# Calculated lattice parameter c, mean nearest-neighbour distance, density and formation energy of crystals of space group C222 that contain antimony

In the table that follows, 7 crystals of space group C222 that contain antimony are listed together with their lattice parameter c, mean nearest-neighbour distance, density and formation energy. These values were not measured but calculated, with PBEsol in GPAW.

| crystal | c (Å) | mean nearest-neighbour distance (Å) | density (g/cm³) | formation energy (eV/atom) |
|---|---|---|---|---|
| ScGe2Sb3Se8 | 7.92 | 2.74 | 5.692 | -0.4094 |
| Sc2NbVGa4Sb4 | 5.37 | 2.75 | 7.332 | -0.3245 |
| Sc2NbVAl4Sb4 | 5.31 | 2.77 | 6.073 | -0.2843 |
| GaAlSb2 | 7.67 | 2.81 | 6.198 | 0.0164 |
| AuPdSn4Sb4 | 6.51 | 2.82 | 8.540 | -0.1089 |
| AlGa3In2Sb6 | 7.83 | 2.83 | 6.902 | 0.0041 |
| AuSn8Sb | 6.89 | 2.90 | 7.937 | -0.0206 |

- The formation energy ranged from -0.4094 eV/atom for ScGe2Sb3Se8 to 0.0164 eV/atom for GaAlSb2.
- The mean nearest-neighbour distance and the formation energy went largely together: a larger mean nearest-neighbour distance usually came with a higher formation energy.
- An exception was found in AuSn8Sb and GaAlSb2. Although the mean nearest-neighbour distance was larger for AuSn8Sb (2.90 Å) than for GaAlSb2 (2.81 Å), the formation energy of AuSn8Sb was lower: -0.0206 eV/atom against 0.0164 eV/atom.